# Crystals that contain iodine, density, volume per atom and maximum zone-centre phonon frequency without LO shift

For 12 crystals that contain iodine, the table gives the density, volume per atom and maximum zone-centre phonon frequency without LO shift as calculated with PBE+D3(BJ) in GPAW 26.7.0.

```
crystal,density (g/cm³),volume per atom (Å³),"max. phonon at Γ, no LO shift (cm⁻¹)"
HfI4 (P2/c),5.723,39.8,187.00
NbBiI8 (C2/m),5.644,38.8,216.29
CdPbI4 (P2/m),5.926,38.6,123.58
ZnHgBiI (P3m1),7.051,35.4,180.36
MgI2 (CdI2 type),4.595,33.5,266.45
BeI2 (Ibam),4.361,33.4,498.62
Cd2AsI (P3m1),5.364,33.0,208.29
Ga2Te2ICl (P2/m),4.943,31.2,353.64
MgCdPI (P3m1),4.024,30.4,400.21
MgZnAsI (P3m1),4.256,28.4,351.99
Li3SI (R3),2.978,20.1,530.42
AgIO4 (I-42m),5.052,16.4,744.73
```

A higher maximum zone-centre phonon frequency without LO shift generally goes with a smaller volume per atom. An exception: BeI2, with a higher maximum zone-centre phonon frequency without LO shift than MgZnAsI (498.62 cm⁻¹ against 351.99 cm⁻¹), has a volume per atom of 33.4 Å³, which is larger than the 28.4 Å³ of MgZnAsI. The maximum zone-centre phonon frequency without LO shift ranges from 123.58 cm⁻¹ for CdPbI4 to 744.73 cm⁻¹ for AgIO4.